# Maximum gap near the Fermi level, distance to the site's neighbours and change in volume per atom for a set of point defects in crystals that contain phosphorus

This table contains 10 point defects in crystals that contain phosphorus and their maximum gap near the Fermi level, distance to the site's neighbours and change in volume per atom, each calculated with PBEsol in GPAW 26.7.0.

\begin{tabular}{lrrrrr}
\hline
crystal & crystal structure & defect & max. gap near the Fermi level (eV) & mean distance to neighbours (Å) & change in volume (\%) \\
\hline
Li3P & P6\_3/mmc & 12.5\% Ge, +2\% biaxial strain in the (0001) plane & 0.3 & 2.7065 & 1.056 \\
AlInP2 & R3m & 25\% Sn & 0.4 & 2.5925 & 3.090 \\
Li5PS4Cl2 & Amm2 & 25\% Bi & 0.9 & 2.5709 & 12.733 \\
AlInAsP & P3m1 & 25\% Se, +1\% biaxial strain in the (0001) plane & 0.9 & 2.6316 & 0.375 \\
AlGa3P4 & Amm2 & Ge-doped, cell of 32 atoms & 1.0 & 2.4316 & 0.801 \\
BP & zinc blende & S-doped, cell of 54 atoms & 1.1 & 1.9751 & -0.158 \\
Al4As3P & Amm2 & Sb-doped, cell of 32 atoms & 1.1 & 2.5939 & 1.530 \\
Al2AsP & R3m & Zn-doped, −1.2\% biaxial strain in the (0001) plane, cell of 28 atoms & 1.2 & 2.3792 & 0.297 \\
AlGa4P5 & R3m & Si-doped, cell of 30 atoms & 1.3 & 2.4031 & 0.738 \\
Al4AsP3 & Pm & 6.25\% Zn & 1.5 & 2.3783 & -0.331 \\
\hline
\end{tabular}

Li5PS4Cl2 with 25% Bi shows the largest change in volume per atom, 12.733 %, while Al4AsP3 with 6.25% Zn shows the smallest change in volume per atom, −0.331 %. Across the table, the change in volume per atom generally falls as the maximum gap near the Fermi level rises. Sb-doped Al4As3P and AlInAsP with 25% Se run against this tendency: Sb-doped Al4As3P has the larger maximum gap near the Fermi level (1.1 eV against 0.9 eV), yet its change in volume per atom is larger (1.530 % against 0.375 %). Averaged over the 7 crystals that contain aluminium, the change in volume per atom is 0.929 %, against 4.544 % for the rest.